**Crystals of space group Immm: net spin moments per atom**

The numbers below are calculated, not measured: net spin moments per atom for 7 crystals of space group Immm, obtained with LDA in CP2K. The crystal structures were relaxed beforehand with PBEsol, not with the method used for these values. The mean atomic mass column needs no calculation at all, since the formula fixes it.

```
crystal   mean atomic mass (u)  net moment per atom (μB)
Mg2MnSe3                 56.74                       0.0
Fe3Co                    56.62                       2.4
CrGe2S3                  48.91                       0.7
Zr2VN3                   45.90                       0.2
Mn2ZnS3                  45.24                       1.5
Fe2MoB4                  35.84                       0.2
Ti2CrN3                  31.63                       0.3
```

For these crystals, knowing the net spin moment per atom doesn't tell you much about the mean atomic mass. Of all the entries, Mg2MnSe3 has the smallest net spin moment per atom (0.0 μB), while Fe3Co has the largest (2.4 μB).